All values in the table are calculated. They cover the maximum atomic spin moment, change in volume per atom and substitution energy of 12 point defects in crystals that contain phosphorus and come from r2SCAN+rVV10 runs in the unnamed plane-wave code.

```
crystal      crystal structure                      defect  max. spin moment of an atom (μB)  change in volume (%)  substitution energy (eV)
MoP                    WC type  Fe-doped, cell of 36 atoms                              2.30                 -0.53                       1.4
InP                zinc blende  Fe-doped, cell of 32 atoms                              3.59                 -1.63                       1.4
AlPO4                      I-4  Ge-doped, cell of 30 atoms                              0.18                  0.40                       6.7
Al3Ga4As5P2                R3m  Fe-doped, cell of 42 atoms                              3.59                 -0.05                       1.7
ZnSnP2                   I-42d  Cr-doped, cell of 32 atoms                              2.33                 -1.89                       0.8
BaLiP                    P-62m  Ge-doped, cell of 27 atoms                              0.25                  1.08                       2.1
TaGaCd2P4                 Pmm2  Ge-doped, cell of 32 atoms                              0.12                  0.17                       1.9
CdSiP2                   I-42d   V-doped, cell of 40 atoms                              2.32                 -0.77                       0.5
ZrP2S6                  P4_2/m  Pb-doped, cell of 36 atoms                              0.36                  5.38                       2.8
Cd2Si2As3P                  C2  Ge-doped, cell of 32 atoms                              0.20                  0.99                       1.5
RuP2                      Pnnm  Mn-doped, cell of 24 atoms                              1.20                 -0.99                       0.9
CuPN2                    I-42d  Se-doped, cell of 40 atoms                              0.21                  4.86                       4.3
```

The substitution energy generally follows the change in volume per atom: where one is larger, the other is usually higher. The tendency does not hold for Ge-doped BaLiP against Ge-doped AlPO4: the change in volume per atom is larger for Ge-doped BaLiP (1.08 % against 0.40 %), whereas its substitution energy is lower (2.1 eV against 6.7 eV). At the top end, Ge-doped AlPO4 reaches a substitution energy of 6.7 eV, and at the bottom end V-doped CdSiP2 has 0.5 eV.